# Results for sheets that contain boron: mean nearest-neighbour distance and band gap

Below are calculated values for 9 sheets that contain boron. The table gives the mean nearest-neighbour distance and band gap, computed with PBEsol in GPAW.

| crystal | mean nearest-neighbour distance (Å) | band gap (eV) |
|---|---|---|
| B2TeC | 1.791 | 0.000 |
| B4TeSeC2 | 1.761 | 0.000 |
| MgB12 | 1.733 | 0.000 |
| B8Te3SeC4 | 1.778 | 0.000 |
| B8TeSe3C4 | 1.751 | 0.788 |
| B6Se2C3S | 1.722 | 0.842 |
| B6SeC3S2 | 1.711 | 1.108 |
| B2CS | 1.699 | 1.278 |
| Al3BN4 | 1.621 | 2.982 |

The 4 crystals that contain tellurium have a mean band gap of 0.197 eV. The others have a mean of 1.242 eV. In general, a larger band gap goes with a smaller mean nearest-neighbour distance. An exception to the trend: B8TeSe3C4 has a larger band gap than MgB12 (0.788 eV against 0.000 eV), but a larger mean nearest-neighbour distance (1.751 Å against 1.733 Å).